### On the elastic constant C11 and volume per atom of crystals of two elements

This section turns to 16 crystals of two elements, whose elastic constant C11 and volume per atom were computed with PW91 as implemented in SIESTA 5.4.2 and are listed in the table that follows.

\begin{tabular}{lrrr}
\hline
crystal & structure & C11 (GPa) & volume per atom (Å³) \\
\hline
MgTe & zinc blende & 46.3 & 34.9 \\
CdSe & zinc blende & 59.0 & 29.2 \\
LiHg & CsCl type & 64.9 & 17.3 \\
InAs & zinc blende & 71.2 & 29.8 \\
GeSn & zinc blende & 71.7 & 30.5 \\
InP & zinc blende & 86.2 & 26.8 \\
ZnSe & wurtzite & 98.4 & 23.4 \\
ZnAg & CsCl type & 104.9 & 15.8 \\
SiSn & P3m1 & 111.6 & 28.3 \\
Ga2Pt & antifluorite & 123.3 & 18.3 \\
SnSe & rock salt & 125.1 & 28.5 \\
InN & zinc blende & 145.1 & 16.5 \\
MgW2 & cubic Laves & 236.3 & 18.4 \\
AgPt3 & Cu3Au type & 245.3 & 16.0 \\
Mo3Si & Pm-3n & 465.4 & 14.9 \\
ZrN & rock salt & 528.5 & 12.2 \\
\hline
\end{tabular}

- Within this set, ZrN has the highest elastic constant C11, at 528.5 GPa, whereas MgTe has the lowest elastic constant C11, at 46.3 GPa.
- In most cases, a crystal whose elastic constant C11 is higher than that of another has the smaller volume per atom of the two, though some pairs depart from this pattern.
- The comparison between SnSe and LiHg does not fit this picture. The elastic constant C11 of SnSe is 125.1 GPa, higher than the 64.9 GPa of LiHg, but the volume per atom of SnSe is larger, at 28.5 Å³ compared with 17.3 Å³.
- Likewise, MgW2 has a higher elastic constant C11 than ZnAg, with 236.3 GPa as opposed to 104.9 GPa, but its volume per atom is larger: 18.4 Å³ for MgW2 and 15.8 Å³ for ZnAg.
- Each step down the group in the series InN 145.1 GPa, InP 86.2 GPa, InAs 71.2 GPa brings a decrease in the elastic constant C11.
- A close match in elastic constant C11 does not guarantee a similar volume per atom: Ga2Pt and SnSe, with 123.3 GPa and 125.1 GPa, have a volume per atom of 18.3 Å³ and 28.5 Å³ respectively.